Calculated mean nearest-neighbour distance, layer spacing and interlayer binding energy of sheets that contain selenium

Using UPET at the PET-MAD-S 1.6+D3(BJ) level, we calculated the mean nearest-neighbour distance, layer spacing and interlayer binding energy of 9 sheets that contain selenium. The results are tabulated below.

| crystal | form | mean nearest-neighbour distance (Å) | layer spacing (Å) | binding energy of the two layers (J/m²) |
|---|---|---|---|---|
| WTeSe | turned 180°, Te over a hollow | 2.60 | 6.839 | 0.4262 |
| SnSeS | parallel, Se over Se | 2.63 | 6.052 | 0.2805 |
| GaSbSe2S | parallel, Se over S | 2.62 | 9.935 | 0.2138 |
| Sc2Te2Se | turned 180°, Te over Se | 2.78 | 10.564 | 0.2180 |
| Sb2TeSe2 | parallel, Se over Te | 2.90 | 10.810 | 0.1956 |
| BiSbTeSe2 | parallel, Se over Sb | 2.89 | 10.031 | 0.3240 |
| BiSbTe2Se | turned 180°, Te over Se | 3.01 | 10.299 | 0.3312 |
| GaInSe2 | turned 180°, Se over Ga | 2.56 | 8.251 | 0.2943 |
| SnSe2 | parallel, Se over Sn | 2.71 | 6.237 | 0.2930 |

As a rule, though not in every case, the layer spacing is larger where the mean nearest-neighbour distance is larger. For SnSeS and GaInSe2 the pattern is reversed: SnSeS has the larger mean nearest-neighbour distance (2.63 Å vs 2.56 Å) but the smaller layer spacing (6.052 Å vs 8.251 Å). SnSeS and GaSbSe2S have almost the same mean nearest-neighbour distance (2.63 Å and 2.62 Å) but clearly different values of layer spacing (6.052 Å and 9.935 Å). The 4 crystals that contain antimony have a mean layer spacing of 10.269 Å, compared with 7.589 Å for the rest.